## The elastic constant C11, band gap, elastic constant C12 and Young's modulus of crystals that contain potassium

This step of the workflow collects the elastic constant C11, band gap, elastic constant C12 and Young's modulus of 6 crystals that contain potassium, each calculated with PBEsol using VASP 6.6.1. The band gaps obtained with PBEsol usually fall below those found in measurements.

| crystal | C11 (GPa) | band gap (eV) | C12 (GPa) | Young's modulus (GPa) |
|---|---|---|---|---|
| K2CaH4 (I4/mmm) | 47 | 3.2 | 6.55 | 35.73 |
| K3Sb (P6_3/mmc) | 25 | 0.4 | 11.48 | 17.44 |
| K5Sr2As3 (I4/mmm) | 37 | 0.3 | 16.42 | 30.10 |
| KInSn (half-Heusler) | 53 | 0.0 | 12.56 | 37.04 |
| K2WCl6 (Fm-3m) | 25 | 0.0 | 13.37 | 21.84 |
| KHgAs (P6_3/mmc) | 86 | 0.0 | 41.29 | 42.49 |

In this table, a higher elastic constant C12 mostly goes along with a smaller band gap. KInSn and K5Sr2As3 are one counterexample. The elastic constant C12 of K5Sr2As3 (16.42 GPa) is higher than that of KInSn (12.56 GPa), but the band gap of K5Sr2As3 (0.3 eV) is larger than that of KInSn (0.0 eV).